The table below lists 14 crystals of space group Pm that contain ruthenium together with their mean nearest-neighbour distance, formation energy, density and density of states near the Fermi level, all of which were calculated with PBE in VASP.

```
crystal      mean nearest-neighbour distance (Å)  formation energy (eV/atom)  density (g/cm³)  DOS within 0.2 eV of the Fermi level (states/eV per atom)
Ni3RuSi4                                   2.325                     -0.5407            6.416                                                      0.229
TiTaNb3Ru5                                 2.647                     -0.3757           10.726                                                      0.541
TaCo3Ru3Mo                                 2.587                     -0.1178           11.906                                                      0.927
Ni2PdRuGe4                                 2.430                     -0.3112            8.613                                                      0.357
PtIrRu2Si4                                 2.436                     -0.6634           10.338                                                      0.265
PdRu3Si2Ge2                                2.457                     -0.4396            8.659                                                      0.442
Pt3RuSi3Ge                                 2.439                     -0.6226           11.440                                                      0.214
Ru4Si3Ge                                   2.461                     -0.4582            8.321                                                      0.713
CoRu3Si4                                   2.398                     -0.5359            7.447                                                      0.622
Ni3RuSiGe3                                 2.373                     -0.3566            7.906                                                      0.293
Ni3RuSi2Ge2                                2.351                     -0.3876            7.432                                                      0.253
TiNb3Ru5W                                  2.632                     -0.2698           10.856                                                      0.663
NiPt2RuSi4                                 2.400                     -0.6222            9.664                                                      0.347
Pd3RuSi2Ge2                                2.472                     -0.4814            8.418                                                      0.323
```

If we order the crystals by mean nearest-neighbour distance, we see that those with a larger mean nearest-neighbour distance mostly also have a higher density, though not in every case. Compare Ru4Si3Ge with NiPt2RuSi4: Ru4Si3Ge has the larger mean nearest-neighbour distance, 2.461 Å against 2.400 Å, while its density of 8.321 g/cm³ is lower than the 9.664 g/cm³ of NiPt2RuSi4. The two ends of the table in mean nearest-neighbour distance are TiTaNb3Ru5, with 2.647 Å, and Ni3RuSi4, with 2.325 Å, the former having the largest mean nearest-neighbour distance and the latter the smallest mean nearest-neighbour distance. Ni2PdRuGe4 and Pt3RuSi3Ge have nearly the same mean nearest-neighbour distance, 2.430 Å and 2.439 Å, yet their density differs clearly, at 8.613 g/cm³ and 11.440 g/cm³ respectively.